Results for net spin moment per atom and density of states near the Fermi level of crystals of three elements

Below, 14 crystals of three elements are listed together with their net spin moment per atom and density of states near the Fermi level, which were obtained from TPSS calculations in VASP 6.6.1. The structures used here had been relaxed beforehand with PBEsol.

\begin{tabular}{lrrr}
\hline
crystal & structure & net moment per atom (μB) & DOS within 0.2 eV of the Fermi level (states/eV per atom) \\
\hline
Co6NiRu & Pm & 1.345 & 1.2 \\
Fe2Pd3Pt3 & P4mm & 1.074 & 0.9 \\
Co3Cu3Pt2 & P-4m2 & 0.772 & 1.0 \\
EuLuCl6 & P-6 & 0.751 & 0.8 \\
Co2NiCu2 & Immm & 0.698 & 0.8 \\
BiFeO3 & R3c & 0.649 & 0.6 \\
SmLuCl6 & P-6 & 0.625 & 0.9 \\
Fe3RuSn4 & R3 & 0.578 & 0.8 \\
MnHg2Pb2 & Fmmm & 0.557 & 0.6 \\
Co3NiSn2 & Amm2 & 0.460 & 1.1 \\
ScCoO3 & P4mm & 0.374 & 0.4 \\
VFeO4 & Cmmm & 0.234 & 0.5 \\
MnHg2Sn2 & Fmmm & 0.192 & 0.3 \\
VZn4N4 & P-43m & 0.108 & 0.3 \\
\hline
\end{tabular}

Of all entries, Co6NiRu has the largest net spin moment per atom, at 1.345 μB, while VZn4N4 has the smallest, at 0.108 μB. Where the net spin moment per atom is larger, the density of states near the Fermi level is mostly higher too. One exception is given by EuLuCl6, whose net spin moment per atom (0.751 μB) is larger than that of Co3NiSn2 (0.460 μB) while its density of states near the Fermi level (0.8 states/eV per atom) is lower than that of Co3NiSn2 (1.1 states/eV per atom). The mean net spin moment per atom is 0.834 μB for the 3 crystals that contain nickel and 0.538 μB for all others.